**Crystals of space group R3m that contain carbon: calculated mean nearest-neighbour distance, band gap and formation energy**

For 7 crystals of space group R3m that contain carbon, the mean nearest-neighbour distance, band gap and formation energy given below were obtained from optB88-vdW calculations performed in SIESTA. Mean atomic masses were determined from the formulas and are not computed results.

| crystal | mean nearest-neighbour distance (Å) | band gap (eV) | mean atomic mass (u) | formation energy (eV/atom) |
|---|---|---|---|---|
| SiPbC2 | 1.9997 | 0.52 | 64.83 | 0.8212 |
| SiSnC2 | 1.9794 | 1.07 | 42.70 | 0.4022 |
| Si4Ge2PbC3 | 2.1318 | 0.00 | 50.08 | 0.1438 |
| Si4Ge2SnC3 | 2.1174 | 0.00 | 41.23 | 0.1209 |
| TaSi4Ge2C3 | 2.1104 | 0.00 | 47.46 | 0.1100 |
| GeSiC2 | 1.9306 | 1.61 | 31.18 | 0.0797 |
| TiSiC2 | 1.9553 | 1.29 | 24.99 | −0.2023 |

For the majority of entries, a larger band gap is accompanied by a smaller mean nearest-neighbour distance.